Calculations with LDA, carried out in GPAW 26.7.0, provided the band gap and effective hole mass of the 6 crystals of four elements given in the table. The geometries were not relaxed in these calculations but had been optimized earlier with PBEsol. Unlike the other columns, the mean atomic mass is not obtained from the calculations but from the formula of each crystal.

| crystal | mean atomic mass (u) | band gap (eV) | hole mass (mₑ) |
|---|---|---|---|
| Mg2CdC3N6 (C2/m) | 23 | 2.74 | 0.988 |
| SrLaGaO4 (I4mm) | 51 | 3.23 | 2.169 |
| NaAlCd2Te4 (I-42m) | 98 | 1.03 | 0.269 |
| Ba2MgI2Cl4 (I4/mmm) | 77 | 3.37 | 1.229 |
| Sr2TaAlO6 (P4/mmm) | 48 | 0.99 | 1.245 |
| Ba2TaAlO6 (P4/mmm) | 58 | 0.80 | 1.357 |

The band gap is largest for Ba2MgI2Cl4 (3.37 eV) and smallest for Ba2TaAlO6 (0.80 eV). Within this set, the effective hole masses and band gaps show no evident correlation. Comparable values of the effective hole mass are obtained for Ba2MgI2Cl4 and Sr2TaAlO6 (1.229 mₑ and 1.245 mₑ). Their band gaps, however, are clearly different: 3.37 eV for Ba2MgI2Cl4 and 0.99 eV for Sr2TaAlO6. A mean band gap of 0.94 eV is obtained for the 3 crystals that contain aluminium, compared with 3.11 eV for the rest. Band gaps calculated with LDA are usually smaller than measured ones.